Here we have 13 point defects in crystals that contain sulfur. For each one, the distance to the site's neighbours and change in volume per atom were calculated with PBEsol in the unnamed code.

| crystal | crystal structure | defect | mean distance to neighbours (Å) | change in volume (%) |
|---|---|---|---|---|
| Ag2GeS3 | Cmc2_1 | Ga-doped, cell of 36 atoms | 2.292 | −0.4 |
| CdS | wurtzite | 12.5% Ti | 2.405 | −0.9 |
| AgSbS | Pnma | P-doped, cell of 24 atoms | 2.421 | −0.6 |
| PdSeS | Pca2_1 | As-doped, cell of 24 atoms | 2.436 | −5.9 |
| TiS2 | Fd-3m | 12.5% Se | 2.548 | 1.7 |
| Cd4Se3S | Cm | As-doped, cell of 32 atoms | 2.585 | −0.2 |
| Cu2ZnSnS4 | I-42m | Se-doped, cell of 32 atoms | 2.645 | 2.0 |
| V5S4 | I4/m | I-doped, cell of 27 atoms | 2.651 | 2.7 |
| Ag2HgSiS4 | I-42m | Sb-doped, cell of 32 atoms | 2.677 | 1.6 |
| CdCuAgSiS4 | I-4 | Br-doped, cell of 32 atoms | 2.795 | 2.7 |
| CaS | rock salt | 25% Bi | 2.932 | 12.8 |
| Mg3Pb4Se4S3 | R3m | 8.33% Sn | 2.968 | −0.3 |
| Cd3SeS2 | P-3m1 | 25% Bi | 3.129 | 6.8 |

In the table, CaS with 25% Bi has the largest change in volume per atom. That value is 12.8 %. At the other end sits As-doped PdSeS, with −5.9 %. Now compare the change in volume per atom with the distance to the site's neighbours. Crystals whose change in volume per atom is larger mostly have a larger distance to the site's neighbours too. This is a tendency, not a strict rule. Se-doped Cu2ZnSnS4 and Mg3Pb4Se4S3 with 8.33% Sn break the pattern. The change in volume per atom of Se-doped Cu2ZnSnS4 is larger: 2.0 % against −0.3 %. But its distance to the site's neighbours is smaller: 2.645 Å against 2.968 Å.